Calculated density, transverse speed of sound, Poisson's ratio and mean nearest-neighbour distance of crystals of space group C2/c

Below, 6 crystals of space group C2/c are listed together with their density, transverse speed of sound, Poisson's ratio and mean nearest-neighbour distance. All values were computed in LAMMPS with EAM.

| crystal | density (g/cm³) | transverse speed of sound (km/s) | Poisson's ratio | mean nearest-neighbour distance (Å) |
|---|---|---|---|---|
| AgAuPt | 17.5 | 1.5 | 0.39 | 2.781 |
| TaW2Mo | 16.5 | 2.7 | 0.30 | 2.763 |
| NiPd3 | 11.2 | 2.1 | 0.37 | 2.664 |
| Ni2Pd | 10.0 | 2.2 | 0.35 | 2.553 |
| Fe2Pd | 9.4 | 2.2 | 0.37 | 2.575 |
| AlCuAg2 | 8.1 | 2.2 | 0.36 | 2.756 |

With 2.7 km/s, TaW2Mo has the highest transverse speed of sound of all entries, whereas the transverse speed of sound of AgAuPt, 1.5 km/s, is the lowest. A higher Poisson's ratio is, for most entries, accompanied by a lower transverse speed of sound.